**Calculated lattice parameter a, density and Fermi velocity of crystals with the Heusler structure**

The following table lists 10 crystals with the Heusler structure together with their lattice parameter a, density and Fermi velocity, values that were obtained from PBEsol calculations carried out in GPAW 26.7.0.

```
crystal  a (Å)  density (g/cm³)  mean Fermi velocity (×10⁵ m/s)
CoNi2Sn  5.859              9.7                            2.00
GaFe2Ir  5.879             12.2                            2.80
ZrGaNi2  6.036              8.4                            3.24
ZrAlNi2  6.056              7.0                            3.37
AlRu2Mo  6.057              9.7                            2.50
ZrInNi2  6.224              8.9                            3.30
Ta2NbIr  6.401             16.4                            3.56
AgPd2Bi  6.563             12.4                            7.67
LiY2Ru   6.868              5.9                            4.51
LuMgHg2  6.992             11.7                            9.70
```

As a rough tendency, rather than a strict rule, the lattice parameter a is larger for those crystals whose Fermi velocity is higher. The comparison between ZrGaNi2 and AlRu2Mo does not fit this picture. The Fermi velocity of ZrGaNi2 is 3.24 ×10⁵ m/s, higher than the 2.50 ×10⁵ m/s of AlRu2Mo, but the lattice parameter a of ZrGaNi2 is smaller, at 6.036 Å compared with 6.057 Å. Along ZrAlNi2 6.056 Å, ZrGaNi2 6.036 Å, ZrInNi2 6.224 Å, where the changing element moves down its group, the lattice parameter a goes up at some steps and down at others.